Calculations with PBE in VASP 6.6.1 give the outward shift of the neighbours, density of states near the Fermi level and maximum shift of a host atom of the 9 copper vacancies listed in the table below.

<table>
<tr><th>crystal</th><th>crystal structure</th><th>defect</th><th>mean outward shift of neighbours (Å)</th><th>DOS within 0.4 eV of the Fermi level (states/eV per atom)</th><th>max. shift of a host atom (Å)</th></tr>
<tr><td>Li2CuS2</td><td>P-4m2</td><td>Cu vacancy, cell of 29 atoms</td><td>0.328</td><td>0.6</td><td>0.39</td></tr>
<tr><td>BaYCu2O5</td><td>P4/mmm</td><td>Cu vacancy, cell of 35 atoms</td><td>0.131</td><td>0.5</td><td>0.21</td></tr>
<tr><td>CuS</td><td>P6_3/mmc</td><td>Cu vacancy (4-fold site), cell of 35 atoms</td><td>0.042</td><td>0.4</td><td>0.13</td></tr>
<tr><td>Al8Cu3Rh</td><td>C2</td><td>Cu vacancy (next to 8 Al and 2 Cu), cell of 35 atoms</td><td>-0.052</td><td>0.4</td><td>0.11</td></tr>
<tr><td>CuW</td><td>P4/mmm</td><td>Cu vacancy, cell of 31 atoms</td><td>-0.035</td><td>0.7</td><td>0.11</td></tr>
<tr><td>Al3CuPt</td><td>P-3m1</td><td>Cu vacancy, cell of 29 atoms</td><td>-0.044</td><td>0.2</td><td>0.10</td></tr>
<tr><td>Cu2Sb</td><td>P4/nmm</td><td>Cu vacancy (9-fold site), cell of 23 atoms</td><td>-0.032</td><td>0.3</td><td>0.08</td></tr>
<tr><td>AlCuPt2</td><td>P4/mmm</td><td>Cu vacancy, cell of 31 atoms</td><td>-0.033</td><td>0.3</td><td>0.05</td></tr>
<tr><td>GaCu6Pt</td><td>P4/mmm</td><td>Cu vacancy (next to 8 Cu and 4 Ga), cell of 31 atoms</td><td>-0.025</td><td>0.3</td><td>0.04</td></tr>
</table>

A higher density of states near the Fermi level mostly goes together with a larger maximum shift of a host atom in this table, although some crystals depart from this. The tendency does not hold for the Cu vacancy in CuW and the Cu vacancy in BaYCu2O5. Here the crystal with the higher density of states near the Fermi level, the Cu vacancy in CuW (0.7 states/eV per atom against 0.5 states/eV per atom), has the smaller maximum shift of a host atom: 0.11 Å against 0.21 Å. The highest density of states near the Fermi level in the table belongs to the Cu vacancy in CuW (0.7 states/eV per atom), the lowest to the Cu vacancy in Al3CuPt (0.2 states/eV per atom). The 3 crystals that contain platinum have a mean density of states near the Fermi level of 0.3 states/eV per atom, the others one of 0.5 states/eV per atom.